# Films with (010) faces that contain oxygen: mean nearest-neighbour distance, maximum atomic spin moment and band gap

The table below lists the mean nearest-neighbour distance, maximum atomic spin moment and band gap of 8 films with (010) faces that contain oxygen. All values were calculated with r2SCAN in the unnamed code.

| crystal | crystal structure | film | mean nearest-neighbour distance (Å) | max. spin moment of an atom (μB) | band gap (eV) |
|---|---|---|---|---|---|
| V2Mn2O7(010) | C2/m | 8.5 Å | 1.769 | 4.0 | 0.8 |
| Nb2VWO8(010) | Cmm2 | 6.8 Å | 1.929 | 1.7 | 0.0 |
| Ba3IrO6(010) | – | 12 Å, O at the surface | 2.136 | 1.3 | 0.5 |
| Ba3IrSeO5(010) | – | 12 Å, Se at the surface | 2.191 | 1.2 | 0.0 |
| TiRuO4(010) | Cmmm | 13.2 Å | 1.909 | 1.1 | 0.0 |
| CuWO4(010) | P2/c | 5.5 Å | 1.856 | 0.7 | 0.6 |
| InMoO4(010) | Cmmm | 6.8 Å | 1.988 | 0.7 | 0.0 |
| Nb2Cu3O8(010) | P-1 | 4.8 Å | 1.859 | 0.7 | 1.1 |

There is a tendency in the table: where the mean nearest-neighbour distance is larger, the band gap is usually smaller. It is a tendency, not a strict law, so some crystals may not follow it. Ba3IrO6(010) does not follow this pattern. Its mean nearest-neighbour distance of 2.136 Å is larger than the 1.909 Å of TiRuO4(010), yet its band gap, 0.5 eV, is larger than that of TiRuO4(010) (0.0 eV).